For this table I ran GPAW with PBEsol+D3(BJ) on 11 crystals of two elements and took their band gaps from the output. Before these calculations I had relaxed the crystal structures with HSE06. The column with the mean atomic mass is taken from the formula, not from the calculations.

| crystal | structure | mean atomic mass (u) | band gap (eV) |
|---|---|---|---|
| BeTe | zinc blende | 68.3 | 3.0 |
| In2S3 | R-3c | 65.2 | 0.3 |
| In2O3 | R-3c | 55.5 | 1.2 |
| SnO2 | Fd-3m | 50.2 | 2.0 |
| ZnS | P6_3mc | 48.7 | 1.9 |
| Na3Sb | Fm-3m | 47.7 | 0.4 |
| SrO2 | I4/mmm | 39.9 | 2.8 |
| Li3Sb | Fm-3m | 35.6 | 0.7 |
| GeO2 | P4_12_12 | 34.9 | 3.6 |
| Mg2C | antifluorite | 20.2 | 0.8 |
| Be2C | antifluorite | 10.0 | 1.9 |

I get the largest band gap for GeO2 (3.6 eV) and the smallest band gap for In2S3 (0.3 eV). In this table, mean atomic mass does not follow band gap in any consistent direction. Among the 4 crystals that contain oxygen, the mean band gap is 2.4 eV, compared with 1.3 eV for the remaining ones.